Below you will find 16 crystals of the NiAs type. Their mean nearest-neighbour distance and lattice parameter c were computed with LDA in VASP.

```
crystal,mean nearest-neighbour distance (Å),c (Å)
InI,3.36,8.532
SbI,3.28,10.065
LaI,3.24,9.352
LaTe,3.21,7.936
GeSb,2.87,7.037
TiSb,2.75,6.167
NiAg,2.64,8.567
ZnSe,2.62,6.029
GaSi,2.59,5.559
TiAs,2.56,6.012
TiSe,2.55,6.697
SrO,2.53,6.103
TiP,2.47,5.924
NiGe,2.38,4.825
TiO,2.11,5.400
TiN,2.09,5.030
```

Crystals with a larger mean nearest-neighbour distance tend to have a larger lattice parameter c as well, though not in every case. An example that breaks the pattern: ZnSe (mean nearest-neighbour distance 2.62 Å, lattice parameter c 6.029 Å) and TiSe (mean nearest-neighbour distance 2.55 Å, lattice parameter c 6.697 Å). Although the mean nearest-neighbour distance of ZnSe is larger, its lattice parameter c is smaller. GaSi is also an exception when compared with SrO. Its mean nearest-neighbour distance is larger, 2.59 Å compared with 2.53 Å, while its lattice parameter c is smaller, 5.559 Å compared with 6.103 Å. The largest lattice parameter c in the table belongs to SbI (10.065 Å). The smallest lattice parameter c belongs to NiGe (4.825 Å). Here is a clean group trend in lattice parameter c, increasing at every step: TiN 5.030 Å, TiP 5.924 Å, TiAs 6.012 Å, TiSb 6.167 Å. The mean nearest-neighbour distance of NiAg (2.64 Å) is very close to that of ZnSe (2.62 Å). Their lattice parameter c, 8.567 Å and 6.029 Å, is clearly different.